## Crystals of space group C2/m that contain silicon, calculated formation energy and mean nearest-neighbour distance

Calculations with PBE in GPAW gave the formation energy and mean nearest-neighbour distance shown here. The set covers 8 crystals of space group C2/m that contain silicon.

```
crystal    formation energy (eV/atom)  mean nearest-neighbour distance (Å)
Hf6TaSi7                        -0.49                                2.646
CoNiSi4                         -0.44                                2.318
TaReSi4                         -0.38                                2.637
Mg4ZrSiO8                       -2.76                                1.919
VReSi4                          -0.42                                2.549
Co4RuSi10                       -0.41                                2.311
Si3GeC                           0.30                                2.064
Si4Ge3                           0.38                                2.513
```

Top of the range in mean nearest-neighbour distance: Hf6TaSi7, 2.646 Å. Bottom: Mg4ZrSiO8, 1.919 Å. Sorting by mean nearest-neighbour distance does not sort the formation energy in any clear way.